## Calculated substitution energy and maximum atomic spin moment of point defects in crystals that contain oxygen

Calculations with HSE06 in the unnamed code gave the substitution energy and maximum atomic spin moment listed here for 11 point defects in crystals that contain oxygen.

| crystal | crystal structure | defect | substitution energy (eV) | max. spin moment of an atom (μB) |
|---|---|---|---|---|
| MnNiHO3 | Cmc2_1 | Al-doped, cell of 24 atoms | −2.8 | 3.5 |
| BiFeO3 | R3c | Ta-doped, cell of 40 atoms | −3.0 | 4.1 |
| LiTaO3 | R3c | Se-doped, cell of 40 atoms | 5.7 | 0.4 |
| TaBiO4 | P-1 | Ge-doped, cell of 24 atoms | 1.3 | 0.2 |
| Y2Si2O7 | P2_1/m | H-doped, cell of 44 atoms | 6.8 | 0.1 |
| InBiO3 | R3c | Ti-doped, cell of 40 atoms | −3.7 | 0.8 |
| CoPtO2 | R-3m | Ni-doped, cell of 28 atoms | 0.4 | 1.7 |
| HfNb3O6 | R-3 | Br-doped, cell of 40 atoms | 5.1 | 0.4 |
| GeO2 | P3_121 | Bi-doped, cell of 27 atoms | 3.9 | 0.2 |
| ZrO2 | P2_1/c | Bi-doped, cell of 48 atoms | 9.2 | 0.2 |
| Cd2SnO4 | Pbam | Al-doped, cell of 28 atoms | −0.6 | 0.3 |

A larger maximum atomic spin moment is, as a rule, accompanied by a lower substitution energy. Se-doped LiTaO3 and Ge-doped TaBiO4 go against this tendency. The maximum atomic spin moment of Se-doped LiTaO3 is larger (0.4 μB against 0.2 μB), yet its substitution energy is higher: 5.7 eV against 1.3 eV.

Al-doped MnNiHO3 and Ti-doped InBiO3 also break the tendency: Al-doped MnNiHO3 has the larger maximum atomic spin moment (3.5 μB against 0.8 μB), yet its substitution energy is higher (−2.8 eV against −3.7 eV). The maximum atomic spin moment is largest for Ta-doped BiFeO3 (4.1 μB) and smallest for H-doped Y2Si2O7 (0.1 μB).

All defects are neutral. Their energies refer to atoms exchanged with the pure elements.